We calculated the Debye temperature and elastic constant C12 of 8 crystals of space group I-42m at the PET-OMat-S level with UPET. The values are listed in the table below.

<table>
<tr><th>crystal</th><th>elastic Debye temperature (K)</th><th>C12 (GPa)</th></tr>
<tr><td>Li2CdGeTe4</td><td>168</td><td>25.12</td></tr>
<tr><td>BeAl2SiP4</td><td>606</td><td>56.00</td></tr>
<tr><td>BeAl2SiAs4</td><td>418</td><td>46.16</td></tr>
<tr><td>Ag3PTe4</td><td>150</td><td>37.02</td></tr>
<tr><td>BeAl2SiN4</td><td>1033</td><td>141.31</td></tr>
<tr><td>Li3NbO4</td><td>478</td><td>44.85</td></tr>
<tr><td>In2CdSiAs4</td><td>257</td><td>39.89</td></tr>
<tr><td>NaAg2PS4</td><td>244</td><td>34.07</td></tr>
</table>

Crystals with a higher elastic constant C12 generally also have a higher Debye temperature, although the trend is not without exceptions. BeAl2SiAs4 and Li3NbO4 provide a counterexample. The elastic constant C12 of BeAl2SiAs4 is higher (46.16 GPa against 44.85 GPa), but the Debye temperature of BeAl2SiAs4 is lower (418 K against 478 K). The values of elastic constant C12 span the interval between 25.12 GPa, for Li2CdGeTe4, and 141.31 GPa, for BeAl2SiN4.